**A computational survey of volume per atom and minimum optical phonon frequency in crystals of three elements**

Using VASP at the r2SCAN level, we have calculated the volume per atom and minimum optical phonon frequency of 12 crystals of three elements. The results are collected in the table below.

| crystal | structure | volume per atom (Å³) | min. optical phonon at Γ (cm⁻¹) |
|---|---|---|---|
| Li2CuSb | F-43m | 15.7 | 127.30 |
| In4AsP3 | P-4m2 | 26.4 | 53.15 |
| NbRuSb | half-Heusler | 19.5 | 187.27 |
| AlGa2Sb3 | P3m1 | 29.1 | 39.16 |
| TiSiO4 | F-43m | 20.5 | -37.72 |
| Mg3Sb2P4 | P-43m | 25.5 | 84.30 |
| TaWN2 | P-6m2 | 10.5 | 127.45 |
| MgCuP | P4/nmm | 14.9 | 100.19 |
| Al3As2P | Imm2 | 22.0 | 104.05 |
| TlBiS2 | R-3m | 27.3 | 38.94 |
| TaNbP2 | Imm2 | 15.8 | 158.64 |
| MnNi2Sb | Heusler | 13.7 | 118.91 |

A higher minimum optical phonon frequency is, for the most part, accompanied by a smaller volume per atom. One exception is NbRuSb relative to MnNi2Sb. The minimum optical phonon frequency is 187.27 cm⁻¹ for NbRuSb and 118.91 cm⁻¹ for MnNi2Sb, but the volume per atom of NbRuSb, 19.5 Å³, is larger than the 13.7 Å³ of MnNi2Sb. The minimum optical phonon frequency is highest for NbRuSb, at 187.27 cm⁻¹, and lowest for TiSiO4, at -37.72 cm⁻¹. Negative entries in the phonon frequency table denote imaginary frequencies, indicating that the structure is not stable in this form.